**Crystals that contain cobalt: net spin moment per atom and formation energy**

Using GPAW, the net spin moment per atom and formation energy were calculated at the PBEsol level for 13 crystals that contain cobalt, and the values are summarised in the following table. The mean atomic mass is not a calculated quantity but follows directly from the chemical formula.

| crystal | net moment per atom (μB) | formation energy (eV/atom) | mean atomic mass (u) |
|---|---|---|---|
| InFeCo2 (Heusler) | 1.3 | 0.0512 | 72.13 |
| Fe6CoNiB8 (C2) | 0.5 | -0.4218 | 33.70 |
| CoNi2Ru (F-43m) | 0.9 | 0.2555 | 69.35 |
| FeCo2NiB2 (Fmm2) | 0.7 | -0.2910 | 42.34 |
| TiAlCo8W2 (P3m1) | 0.3 | -0.1446 | 76.17 |
| CoWGe (P-62m) | 0.3 | -0.0077 | 105.13 |
| Fe6CoPd (Amm2) | 2.2 | 0.0522 | 62.55 |
| Fe4Co2NiPt (Amm2) | 1.9 | -0.0040 | 74.38 |
| Fe7CoNi5Pd (P4mm) | 1.6 | -0.0191 | 60.70 |
| Fe14CoNi (Cmmm) | 2.2 | 0.0125 | 56.22 |
| CoSi (P4/mmm) | 0.2 | -0.5089 | 43.51 |
| Co5NiRu2 (P4/mmm) | 0.8 | 0.1188 | 69.44 |
| FeCoB2 (Amm2) | 0.2 | -0.4294 | 34.10 |

Broadly speaking, the formation energy follows the net spin moment per atom: where one is larger, the other is usually higher. Fe4Co2NiPt and Co5NiRu2 depart from this pattern: with 1.9 μB against 0.8 μB, Fe4Co2NiPt has the larger net spin moment per atom, yet its formation energy of -0.0040 eV/atom is lower than the 0.1188 eV/atom found for Co5NiRu2. Values of the formation energy range from -0.5089 eV/atom for CoSi to 0.2555 eV/atom for CoNi2Ru.